Table: maximum gap near the Fermi level and change in volume per atom of point defects in crystals that contain antimony

Below are the maximum gap near the Fermi level and change in volume per atom of 18 point defects in crystals that contain antimony. All values come from PBE calculations run in VASP 6.6.1.

| crystal | crystal structure | defect | max. gap near the Fermi level (eV) | change in volume (%) |
|---|---|---|---|---|
| B2SbAs | P-4m2 | 25% Ge | 0.708 | 0.1 |
| Zr2Co2BiSb | R3m | Pb-doped, cell of 24 atoms | 0.876 | 0.1 |
| GaAlSb2 | R3m | Cd-doped, cell of 28 atoms | 0.250 | 1.0 |
| CdSbS2Cl | Pnma | 12.5% Se | 1.510 | 0.2 |
| Al6Sb2As3P | Cm | Te-doped, cell of 36 atoms | 0.853 | 1.3 |
| Al5Sb2As2P | Cm | S-doped, cell of 30 atoms | 0.782 | -0.9 |
| Al4SbAs3 | Amm2 | 25% Ge | 0.506 | -1.5 |
| OsSb2 | Pnnm | Te-doped, cell of 24 atoms | 0.295 | 0.4 |
| TaSbO5 | Pm | Sn-doped, cell of 28 atoms | 1.346 | 1.4 |
| Al2SbAs | R3m | Zn-doped, cell of 28 atoms | 0.470 | -0.5 |
| YbMg2BiSb | P3m1 | 25% K | 0.832 | 2.9 |
| AgSbTeSe | P3m1 | Cl-doped, −2% biaxial strain in the (0001) plane, cell of 36 atoms | 0.206 | 1.7 |
| Al3SbAs2 | P3m1 | 16.7% Se | 0.347 | -0.9 |
| Al6SbAs4P | P3m1 | Si-doped, cell of 48 atoms | 0.709 | -0.1 |
| Nb2MnCoSb2 | R3m | Ni-doped, cell of 24 atoms | 0.316 | 0.4 |
| Al2GaSb3 | P3m1 | 5.56% Zn | 0.341 | -0.3 |
| K3Au3Sb2 | R-3m | Cd-doped, cell of 32 atoms | 0.926 | 0.2 |
| AlSb | wurtzite | Zn-doped, cell of 36 atoms | 0.883 | -0.3 |

The change in volume per atom and the maximum gap near the Fermi level show no clear relation in this table. Across the table, CdSbS2Cl with 12.5% Se is at the top end of the maximum gap near the Fermi level range with 1.510 eV, and Cl-doped AgSbTeSe is at the bottom end with 0.206 eV.